For 7 crystals of space group R3m that contain phosphorus, band gap, effective electron mass and formation energy were calculated with rev-vdW-DF2, using Quantum ESPRESSO. The results are tabulated below. The mass column is derived from the formula alone.

```
crystal  band gap (eV)  mean atomic mass (u)  electron mass (mₑ)  formation energy (eV/atom)
SiPbSbP            0.4                    97                0.31                      0.1182
SiSnP2             0.5                    52                0.32                     -0.0024
Ga2PI              0.5                    74                0.31                     -0.2353
Ga2PBr             1.3                    63                0.40                     -0.3366
Ga2PCl             1.6                    51                0.22                     -0.3877
Ga2PF              0.8                    47                0.08                     -0.9806
SrPbPI             1.6                   113                0.35                     -1.0968
```

In the series Ga2PF 0.8 eV, Ga2PCl 1.6 eV, Ga2PBr 1.3 eV, Ga2PI 0.5 eV, band gap goes up at some steps and down at others. Band gap and formation energy tend to move in opposite directions: where band gap is larger, formation energy is usually lower. An exception: Ga2PBr has a larger band gap than Ga2PF (1.3 eV, 0.8 eV), while its formation energy of -0.3366 eV/atom is higher than the -0.9806 eV/atom of Ga2PF.